## Ionisation energy, electron affinity and band gap for films that contain oxygen

This table gives the ionisation energy, electron affinity and band gap of 17 films that contain oxygen. Every value was computed with PBE using CP2K. Structures used here were relaxed beforehand with r2SCAN.

```
crystal,crystal structure,film,ionisation energy (eV),electron affinity (eV),band gap (eV)
Au2O3(010),Fdd2,6.4 Å,6.6,6.371,0.204
TiGeO4(010),Cmmm,6.5 Å,7.8,6.004,1.766
GeO2(001),P4_12_12,10.8 Å,8.0,5.819,2.207
SnO2(0001),P3_221,10.4 Å,7.2,5.326,1.916
NbVO5(010),Cm,7.4 Å,7.1,5.131,1.984
TiSiO4(100),C2/m,8.9 Å,5.8,4.426,1.386
Ba2YTaO6(110),Fm-3m,8.9 Å,5.3,3.098,2.206
HfSiO4(100),P-42_1m,4.5 Å,8.1,2.938,5.169
YNbO4(010),Imm2,13.2 Å,6.6,2.841,3.754
SiO2(110),C222_1,4.4 Å,8.3,2.788,5.551
ZrHfO4(010),Pmmn,5.3 Å,4.8,2.256,2.521
HfO2(100),C2/m,18.9 Å,5.6,2.138,3.500
KSrCO3F(11-20),P-6m2,5.2 Å,5.2,1.706,3.461
NaHO(010),P2_1/m,5.1 Å,4.1,1.649,2.417
LuYO3(11-20),P3m1,5.5 Å,3.8,1.595,2.193
LaYO3(11-20),P-3m1,3.8 Å,4.2,1.476,2.747
La3LuO6(010),Cm,7.7 Å,4.0,1.199,2.780
```

Sorting by electron affinity shows a tendency: the larger the electron affinity, the higher the ionisation energy, with some departures. Au2O3(010) and SiO2(110) run against this tendency: Au2O3(010) has the larger electron affinity of the two (6.371 eV against 2.788 eV), yet its ionisation energy is lower (6.6 eV against 8.3 eV). Crystals that contain silicon, 3 in all, reach a mean ionisation energy of 7.4 eV. The remaining ones come to 5.7 eV. SiO2(110) has the highest ionisation energy in the table, at 8.3 eV, and LuYO3(11-20) the lowest, at 3.8 eV.